Listed here are 10 crystals of space group Pmmn with their mean nearest-neighbour distance, density and band gap. These are calculated values, obtained with PBE in GPAW 26.7.0, not measurements.

<table>
<tr><th>crystal</th><th>mean nearest-neighbour distance (Å)</th><th>density (g/cm³)</th><th>band gap (eV)</th></tr>
<tr><td>SnPbTeS</td><td>2.9875</td><td>6.787</td><td>0.000</td></tr>
<tr><td>AlSb</td><td>2.8664</td><td>5.216</td><td>0.000</td></tr>
<tr><td>ZrHfSe4</td><td>2.6855</td><td>6.734</td><td>0.288</td></tr>
<tr><td>Na2BrF</td><td>2.5075</td><td>2.968</td><td>3.263</td></tr>
<tr><td>NbNi2Ge</td><td>2.5028</td><td>8.646</td><td>0.000</td></tr>
<tr><td>NaCoO2</td><td>1.9959</td><td>4.427</td><td>0.000</td></tr>
<tr><td>RuB2</td><td>1.9372</td><td>7.519</td><td>0.000</td></tr>
<tr><td>CsNa2BO3</td><td>1.9106</td><td>3.757</td><td>3.296</td></tr>
<tr><td>CaTi2O5</td><td>1.8928</td><td>3.339</td><td>3.045</td></tr>
<tr><td>MgTi2O5</td><td>1.8675</td><td>3.312</td><td>3.102</td></tr>
</table>

The 4 crystals that contain oxygen have a mean band gap of 2.361 eV. For the others the mean is 0.592 eV. Broadly, the density moves against the band gap: a larger band gap mostly goes with a lower density. ZrHfSe4 and NaCoO2 show an exception. The band gap is larger for ZrHfSe4 (0.288 eV, against 0.000 eV for NaCoO2), yet the density of ZrHfSe4 is higher: 6.734 g/cm³ against 4.427 g/cm³. Band gaps calculated with PBE are usually smaller than measured ones.